We calculated the change in volume per atom and distance to the site's neighbours of 8 point defects in crystals that contain germanium at the r2SCAN level with GPAW. The values are listed in the table below.

| crystal | crystal structure | defect | change in volume (%) | mean distance to neighbours (Å) |
|---|---|---|---|---|
| NaGe5 | P-42_1m | 10% In | 4.657 | 2.94 |
| Si7Ge | Cm | 14.3% Mg | 7.448 | 2.67 |
| Ru2SiGe | P4/mmm | 25% As | 1.791 | 2.58 |
| Ge3N4 | Fd-3m | 12.5% Cl | 11.965 | 2.50 |
| SiGe3 | C2/m | 8.33% Al | 0.623 | 2.48 |
| SiGe7 | Amm2 | Al-doped, cell of 32 atoms | 0.142 | 2.47 |
| SiGe2 | P3m1 | 25% Ga | 1.293 | 2.46 |
| Si5Ge7 | P3m1 | 20% P | 0.068 | 2.39 |

As a rule, though not in every case, the distance to the site's neighbours is larger for crystals whose change in volume per atom is larger. A comparison of Ge3N4 with 12.5% Cl and NaGe5 with 10% In runs against this tendency. Ge3N4 with 12.5% Cl has the larger change in volume per atom of the two (11.965 % against 4.657 %), while its distance to the site's neighbours (2.50 Å) is smaller than that of NaGe5 with 10% In (2.94 Å). The values of distance to the site's neighbours span the interval between 2.39 Å, for Si5Ge7 with 20% P, and 2.94 Å, for NaGe5 with 10% In.